The table lists the calculated outward shift of the neighbours and maximum atomic spin moment of 7 point defects in crystals that contain platinum. All values were obtained with r2SCAN in VASP.

```
crystal,crystal structure,defect,mean outward shift of neighbours (Å),max. spin moment of an atom (μB)
Cs2PtC2,P-3m1,"Cs vacancy, cell of 29 atoms",0.1,0.111
Li2PtH4,I4/mmm,"Li vacancy, cell of 27 atoms",0.1,0.179
Na2PtC2,P-3m1,"Na vacancy, cell of 29 atoms",0.1,0.114
PtP2,Pa-3,"P vacancy, cell of 23 atoms",0.0,0.306
FeNiPt2,P4/mmm,"Ni vacancy, cell of 31 atoms",0.0,3.456
ZnPt3O6,Cmmm,"Pt vacancy (4-fold site), cell of 29 atoms",0.0,0.264
PtO2,Pnnm,"Pt vacancy, cell of 23 atoms",0.0,0.338
```

As a tendency, the crystals with the larger maximum atomic spin moments have the smaller outward shifts of the neighbours. The maximum atomic spin moment is largest for the Ni vacancy in FeNiPt2, at 3.456 μB, and smallest for the Cs vacancy in Cs2PtC2, at 0.111 μB.